Table of maximum atomic spin moment, volume per atom and formation energy for crystals that contain aluminium

Calculations with PBE in VASP gave the maximum atomic spin moment, volume per atom and formation energy of 10 crystals that contain aluminium, which are listed in the table. The mean atomic mass was worked out from the formula and was not part of the computed results. Volumes from PBE are usually slightly larger than measured ones, which makes the densities slightly too low.

```
crystal,structure,max. spin moment of an atom (μB),mean atomic mass (u),volume per atom (Å³),formation energy (eV/atom)
LaTiAl2O6,R32,0.9,33.67,10.4,-2.94
GdAl2GaO6,R3,6.8,37.69,10.4,-2.74
La2AlNi7Ge2,P2/m,0.0,71.74,15.3,-0.49
Mn2AlIr5B2,P4/mbm,3.8,111.96,12.9,-0.40
AlFe2W,I4/mmm,1.0,80.63,12.6,-0.24
Ta2NbMn8Al,P3m1,1.1,76.77,12.9,-0.21
Sr2AlNi2,Fdd2,0.0,63.92,22.7,-0.18
Al12FeNi,Amm2,0.0,31.31,15.2,-0.17
HfCr12Al3,P4/mmm,2.2,55.21,13.5,0.08
V2Al9Pb3,P-3m1,0.0,69.02,21.1,0.20
```

Where the volume per atom was larger, the maximum atomic spin moment was mostly smaller. Mn2AlIr5B2 and LaTiAl2O6 did not fit this. The volume per atom of Mn2AlIr5B2 was larger (12.9 Å³ against 10.4 Å³), but its maximum atomic spin moment, 3.8 μB, was larger than the 0.9 μB of LaTiAl2O6. HfCr12Al3 compared with AlFe2W is an exception too. Although the volume per atom of HfCr12Al3 is larger (13.5 Å³ against 12.6 Å³), its maximum atomic spin moment is larger: 2.2 μB against 1.0 μB. The mean maximum atomic spin moment was 0.0 μB for the 3 crystals that contain nickel and 2.3 μB for the rest.